**Computed work function, density of states near the Fermi level and mean nearest-neighbour distance of films with (11-20) faces that contain carbon**

The following table presents the work function, density of states near the Fermi level and mean nearest-neighbour distance of 12 films with (11-20) faces that contain carbon, as calculated with PBEsol using the unnamed plane-wave code.

| crystal | crystal structure | film | work function (eV) | DOS within 0.2 eV of the Fermi level (states/eV per atom) | mean nearest-neighbour distance (Å) |
|---|---|---|---|---|---|
| TiWPC(11-20) | R3m | 9.4 Å | 4.4 | 0.638 | 2.168 |
| HfNbCN(11-20) | R3m | 4.8 Å | 3.8 | 0.438 | 2.151 |
| Ti3V10Cr2C10(11-20) | – | 7 Å, Cr at the surface | 4.0 | 0.726 | 1.956 |
| Zr2AlC(11-20) | P6_3/mmc | 6.6 Å | 3.0 | 0.680 | 2.290 |
| TiV2C2(11-20) | – | 7 Å, Ti at the surface | 3.7 | 0.675 | 1.958 |
| Si4GeC(11-20) | P3m1 | 7.2 Å | 4.8 | 0.240 | 2.114 |
| HfTiCN(11-20) | R3m | 9.4 Å | 3.4 | 0.393 | 2.087 |
| HfTaC2(11-20) | R-3m | 9.6 Å | 3.8 | 0.366 | 2.164 |
| Ti3NbCN3(11-20) | R3m | 6.0 Å | 3.6 | 0.480 | 2.011 |
| TaC(11-20) | – | 11 Å, C at the surface | 4.1 | 0.609 | 2.170 |
| Ta2AlC(11-20) | P6_3/mmc | 7.7 Å | 3.8 | 0.681 | 2.279 |
| Zr3W2MoC6(11-20) | – | 9 Å, Mo at the surface | 3.7 | 0.585 | 2.136 |

The values of the mean nearest-neighbour distance span the interval between 1.956 Å, found for Ti3V10Cr2C10(11-20), and 2.290 Å, found for Zr2AlC(11-20). The values given here reveal no systematic dependence of the mean nearest-neighbour distance on the density of states near the Fermi level.